Listed below are 6 films with (11-20) faces with their ionisation energy, electron affinity and net spin moment per atom. These are calculated values, obtained with PBE in CP2K. The structures were not relaxed in these calculations but had been relaxed with PBEsol before.

| crystal | crystal structure | film | ionisation energy (eV) | electron affinity (eV) | net moment per atom (μB) |
|---|---|---|---|---|---|
| LiCrPBr(11-20) | P3m1 | 5.3 Å | 4.8 | 4.39 | 0.8 |
| Mg3Zn5Ni2O10(11-20) | – | 8 Å, Ni at the surface | 5.2 | 4.89 | 0.2 |
| CrCdTeS(11-20) | P3m1 | 3.8 Å | 4.3 | 4.22 | 1.0 |
| NaCrSe2(11-20) | R-3m | 7.4 Å | 4.2 | 4.06 | 0.8 |
| MnCdTeSe(11-20) | R3m | 6.5 Å | 4.6 | 4.26 | 1.2 |
| MnHgSeS(11-20) | P3m1 | 8.3 Å | 5.0 | 4.60 | 1.2 |

Averaged over the 3 crystals that contain selenium, the net spin moment per atom is 1.1 μB. For the remaining crystals it is 0.7 μB. Across these crystals, the ionisation energy and the net spin moment per atom vary without any clear relation to each other.